# Bulk modulus and estimated Vickers hardness of crystals of space group Pmn2_1

For 7 crystals of space group Pmn2_1 we calculated the bulk modulus and estimated Vickers hardness with MACE-MPA-0 in MACE, and the results are gathered in the table below. Unlike the other columns, the mean atomic mass comes straight from the formula rather than from the calculations.

| crystal | mean atomic mass (u) | bulk modulus (GPa) | estimated Vickers hardness (GPa) |
|---|---|---|---|
| AlGaPN | 35 | 87 | 6.5 |
| Ga2PN | 46 | 65 | 5.5 |
| InBAsP | 58 | 64 | 4.2 |
| Al2SbAs | 63 | 62 | 4.3 |
| GaAlSb2 | 85 | 51 | 3.9 |
| AlGaInSb3 | 96 | 46 | 3.3 |
| GaInSb2 | 107 | 44 | 3.2 |

Ranking the crystals by mean atomic mass gives the reverse of the ranking by bulk modulus, all the way through. The bulk modulus ranges from 44 GPa for GaInSb2 up to 87 GPa for AlGaPN.